**Calculated band gap, ionisation energy and electron affinity of films that contain nitrogen**

Below you will find 9 films that contain nitrogen, each with its band gap, ionisation energy and electron affinity. These numbers were calculated, not measured: the method is RPBE, and the program is VASP. A different method, PBEsol, was used earlier to relax the crystal structures.

\begin{tabular}{lrrrrr}
\hline
crystal & crystal structure & film & band gap (eV) & ionisation energy (eV) & electron affinity (eV) \\
\hline
ScAlN2(10-10) & R-3m & 4.4 Å & 0.220 & 3.29 & 3.072 \\
InN(11-20) & wurtzite & 7.1 Å & 0.576 & 5.16 & 4.584 \\
AlGaAsN(11-20) & P3m1 & 7.1 Å & 0.618 & 4.89 & 4.269 \\
Ta3N5(001) & Cmcm & 10.2 Å & 1.249 & 4.53 & 3.281 \\
AlIn2P2N(11-20) & P3m1 & 3.8 Å & 1.894 & 5.47 & 3.572 \\
BaSiN2(001) & Cmce & 11.3 Å & 1.916 & 3.11 & 1.191 \\
Si3N4(0001) & P6\_3/m & 7.3 Å & 1.926 & 5.67 & 3.742 \\
ScAlGaN3(010) & Imm2 & 8.7 Å & 1.980 & 4.29 & 2.308 \\
BN(110) & zinc blende & 7.6 Å & 2.497 & 6.44 & 3.939 \\
\hline
\end{tabular}

- There is a tendency here: a larger electron affinity usually goes along with a higher ionisation energy.
- The trend is not followed by InN(11-20) and Si3N4(0001). The electron affinity of InN(11-20) is larger (4.584 eV, against 3.742 eV for Si3N4(0001)), while the ionisation energy of InN(11-20), at 5.16 eV, is lower than the 5.67 eV of Si3N4(0001).
- The ionisation energy runs from 3.11 eV for BaSiN2(001) up to 6.44 eV for BN(110).